**Computed maximum zone-centre phonon frequency without LO shift and mean nearest-neighbour distance for a set of crystals of space group C2/m that contain sulfur**

The maximum zone-centre phonon frequency without LO shift and mean nearest-neighbour distance given here for 7 crystals of space group C2/m that contain sulfur were obtained by calculation, with MACE-MPA-0 as the method and MACE 0.3.16 as the code.

```
crystal	max. phonon at Γ, no LO shift (cm⁻¹)	mean nearest-neighbour distance (Å)
Cd4Te2SeS	159.64	2.873
InAuS2	227.02	2.626
Ge2SnS3	244.92	2.695
GaAuS2	272.95	2.455
ZrZnTl2S4	288.89	2.644
TiVSn2S8	311.37	2.444
ZnTl2SiS4	368.90	2.505
```

Across the table, crystals with a higher maximum zone-centre phonon frequency without LO shift mostly have a smaller mean nearest-neighbour distance, although the link is not strict. The comparison between Ge2SnS3 and InAuS2 departs from this pattern, since Ge2SnS3 has the higher maximum zone-centre phonon frequency without LO shift, 244.92 cm⁻¹ against 227.02 cm⁻¹, while its mean nearest-neighbour distance is larger, 2.695 Å against 2.626 Å. The highest maximum zone-centre phonon frequency without LO shift in this set belongs to ZnTl2SiS4 (368.90 cm⁻¹), and the lowest maximum zone-centre phonon frequency without LO shift belongs to Cd4Te2SeS (159.64 cm⁻¹).